**The band gaps of crystals of space group P3m1 that contain nitrogen**

For 12 crystals of space group P3m1 that contain nitrogen we list here the band gaps, which were obtained from calculations with HSE06@PBE, carried out in GPAW. The crystal structures used here had been relaxed beforehand with r2SCAN. Unlike the other columns, the mean atomic mass requires no calculation of this kind, since it is fixed by the formula alone.

```
crystal	band gap (eV)	mean atomic mass (u)
AlIn4BN6	1.07	48
GaIn4B3N8	1.13	42
AlGaIn6N8	1.27	56
Ga2InBN4	2.03	40
AlBPN	2.12	21
YGaN2	2.40	47
Al5InN6	2.62	28
YAlN2	2.84	36
AlGa4BN6	3.79	33
GaB2N3	4.02	22
BeSiN2	4.29	16
Al2BN3	5.73	18
```

The band gap broadly moves against the mean atomic mass, so that crystals whose mean atomic mass is higher tend to have a band gap that is smaller. Compare YAlN2 and AlBPN. Although the mean atomic mass of YAlN2 is higher (36 u against 21 u), its band gap (2.84 eV) is larger than the 2.12 eV of AlBPN. Averaged over the 5 crystals that contain indium, the band gap comes to 1.62 eV, compared with 3.60 eV for the remainder. Of the crystals listed, Al2BN3 has the largest band gap, 5.73 eV, and AlIn4BN6 the smallest, at 1.07 eV.